Bulk modulus, volume per atom and transverse speed of sound across crystals of three elements, computed values

The values in the table are computed ones: the bulk modulus, volume per atom and transverse speed of sound of 9 crystals of three elements, from PET-OMAD-S runs in UPET 0.3.1.

```
crystal            bulk modulus (GPa)  volume per atom (Å³)  transverse speed of sound (km/s)
Ta5VC6 (P-3m1)                 301.31                10.585                               3.5
Cd2AsP3 (C2)                    47.78                22.440                               2.3
TiVSi2 (Cmmm)                  152.15                13.392                               3.5
Co2IrSi3 (P4/mmm)              242.43                11.307                               2.4
W4Si7Ge (Imm2)                 211.39                13.567                               4.0
SrPb3Te4 (Pm-3m)                35.12                34.216                               1.6
IrSbTe (P2_13)                 126.84                22.001                               2.6
Zn3CdSe4 (P-43m)                58.96                23.742                               2.1
Pt6SiGe2 (P-6)                 205.68                14.918                               1.4
```

The bulk modulus and the volume per atom broadly run against each other here. Where the bulk modulus is higher, the volume per atom is mostly smaller. The tendency does not hold for W4Si7Ge and TiVSi2. The bulk modulus of W4Si7Ge is higher, 211.39 GPa compared with 152.15 GPa, but its volume per atom, 13.567 Å³, is larger than that of TiVSi2, 13.392 Å³.